**Calculated density of states near the Fermi level and substitution energy for germanium-doped crystals**

The table lists the density of states near the Fermi level and substitution energy of 9 germanium-doped crystals, calculated with PBE in GPAW 26.7.0.

| crystal | crystal structure | defect | DOS within 0.4 eV of the Fermi level (states/eV per atom) | substitution energy (eV) |
|---|---|---|---|---|
| BaAl2P2 | P6_3/mmc | Ge-doped, cell of 30 atoms | 0.157 | 1.5 |
| LiInSn | half-Heusler | Ge-doped, cell of 24 atoms | 0.191 | 0.7 |
| ScAlAs2 | R-3m | Ge-doped, cell of 28 atoms | 0.236 | 0.9 |
| PdRuSi4 | R-3m | Ge-doped, cell of 24 atoms | 0.367 | 0.4 |
| BaRu2As2 | I4/mmm | Ge-doped, cell of 25 atoms | 0.425 | 0.6 |
| TiTaAl4 | Imma | Ge-doped, cell of 24 atoms | 0.486 | 0.4 |
| Ta2Si | I4/mcm | Ge-doped, cell of 24 atoms | 0.600 | 0.8 |
| LaRuSi | P4/nmm | Ge-doped, cell of 24 atoms | 0.702 | 0.3 |
| CaMnSi | P4/nmm | Ge-doped, cell of 24 atoms | 0.712 | 0.1 |

Among the entries, the highest density of states near the Fermi level belongs to Ge-doped CaMnSi, at 0.712 states/eV per atom, and the lowest to Ge-doped BaAl2P2, at 0.157 states/eV per atom. Crystals with a higher substitution energy tend to have a lower density of states near the Fermi level. The tendency does not hold for Ge-doped Ta2Si relative to Ge-doped PdRuSi4: with 0.8 eV against 0.4 eV, Ge-doped Ta2Si has the higher substitution energy, but its density of states near the Fermi level of 0.600 states/eV per atom is higher than that of Ge-doped PdRuSi4, 0.367 states/eV per atom. A mean density of states near the Fermi level of 0.595 states/eV per atom is found for the 4 crystals that contain silicon, against 0.299 states/eV per atom for the rest. All defects are taken as neutral. Their energies are given for atoms exchanged with the pure elements.